This table holds c-axis product of resistivity and mean free path, basal-plane Drude plasma energy and volume per atom of 11 crystals that contain carbon, all worked out by calculation in GPAW with PBE.

```json
[
  {"crystal": "ZrVC2 (P4/mmm)", "c-axis product of resistivity and mean free path (×10⁻¹⁶ Ω m²)": 7.815, "basal-plane Drude plasma energy (eV)": 4.03, "volume per atom (Å³)": 11.122},
  {"crystal": "HfNbC2 (P4/mmm)", "c-axis product of resistivity and mean free path (×10⁻¹⁶ Ω m²)": 8.976, "basal-plane Drude plasma energy (eV)": 5.81, "volume per atom (Å³)": 11.885},
  {"crystal": "HfC2 (P6/mmm)", "c-axis product of resistivity and mean free path (×10⁻¹⁶ Ω m²)": 10.134, "basal-plane Drude plasma energy (eV)": 8.75, "volume per atom (Å³)": 9.712},
  {"crystal": "TiWC (R3m)", "c-axis product of resistivity and mean free path (×10⁻¹⁶ Ω m²)": 13.268, "basal-plane Drude plasma energy (eV)": 2.93, "volume per atom (Å³)": 12.755},
  {"crystal": "TiCrC (P3m1)", "c-axis product of resistivity and mean free path (×10⁻¹⁶ Ω m²)": 19.284, "basal-plane Drude plasma energy (eV)": 2.90, "volume per atom (Å³)": 11.294},
  {"crystal": "Ta2C (CdI2 type)", "c-axis product of resistivity and mean free path (×10⁻¹⁶ Ω m²)": 19.909, "basal-plane Drude plasma energy (eV)": 3.41, "volume per atom (Å³)": 13.987},
  {"crystal": "ZrTiC2 (P4/mmm)", "c-axis product of resistivity and mean free path (×10⁻¹⁶ Ω m²)": 25.609, "basal-plane Drude plasma energy (eV)": 3.24, "volume per atom (Å³)": 11.695},
  {"crystal": "W2MoC3 (R32)", "c-axis product of resistivity and mean free path (×10⁻¹⁶ Ω m²)": 36.545, "basal-plane Drude plasma energy (eV)": 3.38, "volume per atom (Å³)": 10.465},
  {"crystal": "TiWC (P3m1)", "c-axis product of resistivity and mean free path (×10⁻¹⁶ Ω m²)": 38.229, "basal-plane Drude plasma energy (eV)": 1.54, "volume per atom (Å³)": 12.628},
  {"crystal": "ZrWC (P3m1)", "c-axis product of resistivity and mean free path (×10⁻¹⁶ Ω m²)": 41.034, "basal-plane Drude plasma energy (eV)": 1.52, "volume per atom (Å³)": 14.446},
  {"crystal": "WSi2C3 (P3m1)", "c-axis product of resistivity and mean free path (×10⁻¹⁶ Ω m²)": 53.652, "basal-plane Drude plasma energy (eV)": 3.14, "volume per atom (Å³)": 11.284}
]
```

At the top of the range in basal-plane Drude plasma energy stands HfC2, with 8.75 eV. At the bottom stands ZrWC, with 1.52 eV. On the whole, the c-axis product of resistivity and mean free path is smaller where the basal-plane Drude plasma energy is higher. W2MoC3 goes against this. Its basal-plane Drude plasma energy is higher than that of TiWC (R3m) (3.38 eV against 2.93 eV), yet its c-axis product of resistivity and mean free path is larger (36.545 ×10⁻¹⁶ Ω m² against 13.268 ×10⁻¹⁶ Ω m²).

Measured volumes are usually slightly smaller than those from PBE, so the calculated densities are a little low.